Using the unnamed code and the PBEsol method, we computed the density and Young's modulus for 8 crystals of space group R3m, and the table gathers them in one place. Unlike the other columns, the mean atomic mass requires no calculation of the crystal. The formula alone fixes it.

| crystal | density (g/cm³) | Young's modulus (GPa) | mean atomic mass (u) |
|---|---|---|---|
| CdTe | 5.832 | 37.43 | 120.00 |
| GaCdBiTe | 6.546 | 46.56 | 129.68 |
| Sn4TeSeS6 | 4.884 | 57.64 | 72.81 |
| ZnInAsSe | 5.450 | 67.65 | 83.52 |
| GaIn3SbP3 | 5.008 | 77.83 | 78.61 |
| Ge11Sn3 | 5.408 | 89.86 | 82.50 |
| AlGaIn2Cd2O8 | 6.457 | 104.67 | 48.51 |
| ZrTaNbVC4 | 8.900 | 499.96 | 58.01 |

No crystal here exceeds ZrTaNbVC4 in Young's modulus, which reaches 499.96 GPa, and none falls below CdTe, at 37.43 GPa. There is a general tendency in the table for a higher mean atomic mass to go along with a lower Young's modulus. Compare Ge11Sn3 and Sn4TeSeS6: the mean atomic mass is higher for Ge11Sn3 (82.50 u, against 72.81 u), while the Young's modulus is higher (89.86 GPa, against 57.64 GPa).

It is worth keeping in mind that such calculations cannot tell whether every one of these crystals can be produced. Some of them are known only from theory.